### Calculated minimum optical phonon frequency and Young's modulus for crystals of space group Cm

Calculated values of the minimum optical phonon frequency and Young's modulus for 13 crystals of space group Cm are collected in the table. The calculations used MACE-MPA-0 in MACE. Mean atomic masses come straight from the formula, not from the calculations.

| crystal | min. optical phonon at Γ (cm⁻¹) | mean atomic mass (u) | Young's modulus (GPa) |
|---|---|---|---|
| Ba3HfTi2O9 | 94.90 | 55.3 | 128 |
| MgInAgSe3 | 33.37 | 80.7 | 35 |
| Ni3Cu5 | 116.08 | 61.7 | 161 |
| AlIn4As2P3 | 51.60 | 72.9 | 73 |
| ZrTaNb2N4 | 97.58 | 64.3 | 364 |
| Al3InSe6 | 44.94 | 67.0 | 57 |
| Zn2InAgSe4 | 28.92 | 83.7 | 45 |
| ScInSe3 | 39.97 | 79.3 | 37 |
| Zr3Ti3MoN7 | 72.61 | 43.7 | 282 |
| Si3Ge6Sn | 66.34 | 63.9 | 93 |
| GaIn3Sb4 | 37.52 | 112.7 | 51 |
| Zr2Sn2SeS7 | 48.22 | 60.3 | 52 |
| Co2Pt5IrSi8 | 52.04 | 94.4 | 217 |

In most cases, a crystal with a higher minimum optical phonon frequency also has a higher Young's modulus. Against this tendency, Ba3HfTi2O9 has a higher minimum optical phonon frequency than Co2Pt5IrSi8 (94.90 cm⁻¹ against 52.04 cm⁻¹) and still a lower Young's modulus (128 GPa against 217 GPa).

At the top of the range of minimum optical phonon frequency is Ni3Cu5 with 116.08 cm⁻¹. At the bottom is Zn2InAgSe4 with 28.92 cm⁻¹. A mean minimum optical phonon frequency of 39.39 cm⁻¹ is found for the 6 crystals that contain indium, and one of 78.25 cm⁻¹ for the others. AlIn4As2P3 and Co2Pt5IrSi8 have nearly the same minimum optical phonon frequency (51.60 cm⁻¹ and 52.04 cm⁻¹), but clearly different values of Young's modulus: 73 GPa and 217 GPa. Whether each of these crystals can be made is not shown by calculations of this kind, and a few of them exist only on paper.